# The effective electron mass, Poisson's ratio and bulk modulus of crystals of space group Cm

This table gives calculated values of the effective electron mass, Poisson's ratio and bulk modulus for 10 crystals of space group Cm, with every calculation done in the unnamed code at the PBEsol level.

| crystal | electron mass (mₑ) | Poisson's ratio | bulk modulus (GPa) |
|---|---|---|---|
| In4Te5O | 0.131 | 0.266 | 19.04 |
| In4Te5S | 0.089 | 0.263 | 21.77 |
| Al3GaGeSb2Te | 0.143 | 0.268 | 52.77 |
| GaCd2AgSeS3 | 0.102 | 0.364 | 62.91 |
| Zn3Ga3SbAs2S3 | 0.097 | 0.271 | 67.08 |
| Zn2AlAgS3O | 0.187 | 0.351 | 81.85 |
| MgZn4S2O3 | 0.171 | 0.348 | 104.93 |
| Sc2GeSnO7 | 0.505 | 0.329 | 117.32 |
| AlGa2InO6 | 0.253 | 0.317 | 156.69 |
| ScAl2InO6 | 0.353 | 0.388 | 174.18 |

The Poisson's ratio ranges from 0.263 for In4Te5S, which has the lowest Poisson's ratio, up to 0.388 for ScAl2InO6, which has the highest Poisson's ratio. There is a tendency in the table for a higher Poisson's ratio to go together with a higher bulk modulus, even if not every crystal fits it.

When GaCd2AgSeS3 and AlGa2InO6 are compared, the tendency is reversed: GaCd2AgSeS3 has the higher Poisson's ratio, 0.364 against 0.317, yet its bulk modulus is lower, 62.91 GPa against 156.69 GPa. If the table is split into the 3 crystals that contain tellurium and the others, the mean Poisson's ratio is 0.266 for the first group and 0.338 for the second.